Crystals of space group R-3m: shear modulus and elastic constant C13

The table below gives the shear modulus and elastic constant C13 of 9 crystals of space group R-3m, calculated with PET-OMat-S in UPET.

| crystal | shear modulus (GPa) | C13 (GPa) |
|---|---|---|
| ZrNb4N5 | 85.7 | 231.78 |
| TaAlW2Mo4 | 85.1 | 160.99 |
| Ta2NiRuSi2 | 50.5 | 129.17 |
| Hf5SiN8 | 89.1 | 124.63 |
| Cu3Pt2 | 68.1 | 123.38 |
| TiTaSi2 | 35.4 | 118.07 |
| InFe6Si | 49.7 | 65.17 |
| Li3Fe3PdO8 | 50.6 | 37.75 |
| CsK3Cl4 | 8.1 | 11.03 |

In the table, Hf5SiN8 has the highest shear modulus and CsK3Cl4 the lowest shear modulus, with values of 89.1 GPa and 8.1 GPa respectively. There is a general tendency for the shear modulus to be higher where the elastic constant C13 is higher. An exception can be seen in TaAlW2Mo4, whose elastic constant C13 (160.99 GPa) is higher than that of Hf5SiN8 (124.63 GPa), while its shear modulus (85.1 GPa) is lower than that of Hf5SiN8 (89.1 GPa).